## Calculated bulk modulus, Debye temperature and longitudinal speed of sound of crystals of the Cu3Au type

The table lists the bulk modulus, Debye temperature and longitudinal speed of sound of 11 crystals of the Cu3Au type. All values come from calculations with PBEsol in VASP.

\begin{tabular}{lrrr}
\hline
crystal & bulk modulus (GPa) & elastic Debye temperature (K) & longitudinal speed of sound (km/s) \\
\hline
NbRu3 & 297.7 & 481.8 & 6.5 \\
CuRu3 & 283.4 & 445.3 & 6.1 \\
Pd3Ir & 249.2 & 352.0 & 5.1 \\
ScPt3 & 228.9 & 338.4 & 4.7 \\
NiPt3 & 272.0 & 316.8 & 4.6 \\
Pd3Pb & 159.8 & 268.7 & 4.2 \\
Ag3Pd & 137.3 & 251.9 & 4.1 \\
Mg3Bi & 43.3 & 203.2 & 3.6 \\
Ag3Hg & 109.2 & 194.6 & 3.4 \\
LaTl3 & 54.4 & 162.0 & 2.8 \\
ZnAu3 & 159.2 & 153.3 & 3.4 \\
\hline
\end{tabular}

A higher Debye temperature generally goes along with a higher longitudinal speed of sound in this table, although the trend is not strict. Against the trend, the longitudinal speed of sound of LaTl3 is lower than that of ZnAu3, 2.8 km/s against 3.4 km/s, although its Debye temperature is higher, 162.0 K against 153.3 K. No crystal here exceeds NbRu3 in Debye temperature (481.8 K), and none falls below ZnAu3 (153.3 K).